Each row holds one of 9 point defects in crystals that contain iodine, together with its maximum atomic spin moment and maximum gap near the Fermi level. The values come from HSE06@PBE calculations run in GPAW. These calculations start from structures that had already been relaxed with r2SCAN.

| crystal | crystal structure | defect | max. spin moment of an atom (μB) | max. gap near the Fermi level (eV) |
|---|---|---|---|---|
| Cs2IF | P4/mbm | Te-doped, cell of 32 atoms | 0.32 | 2.08 |
| TlGeI3 | Cmcm | Ge-on-I antisite (site 2 of 2), cell of 30 atoms | 0.09 | 0.95 |
| NaAlI4 | Pnma | Mg-doped, cell of 24 atoms | 0.19 | 2.62 |
| NaIO4 | I4_1/a | N-doped, cell of 24 atoms | 0.30 | 2.56 |
| BaIF | P4/nmm | I vacancy, cell of 23 atoms | 0.01 | 3.61 |
| BiSI | Pnma | Bi vacancy, cell of 23 atoms | 0.12 | 1.02 |
| BaI2 | P-62m | I interstitial, cell of 28 atoms | 0.23 | 2.50 |
| NbS2I2 | – | 8.33% Te, sheet | 0.28 | 1.30 |
| ZnI2O6 | P2_1 | 12.5% Si | 0.14 | 3.44 |

In this table, maximum gap near the Fermi level and maximum atomic spin moment show no clear relation. Of all entries, the I vacancy in BaIF has the largest maximum gap near the Fermi level (3.61 eV) and the Ge-on-I antisite in TlGeI3 the smallest (0.95 eV).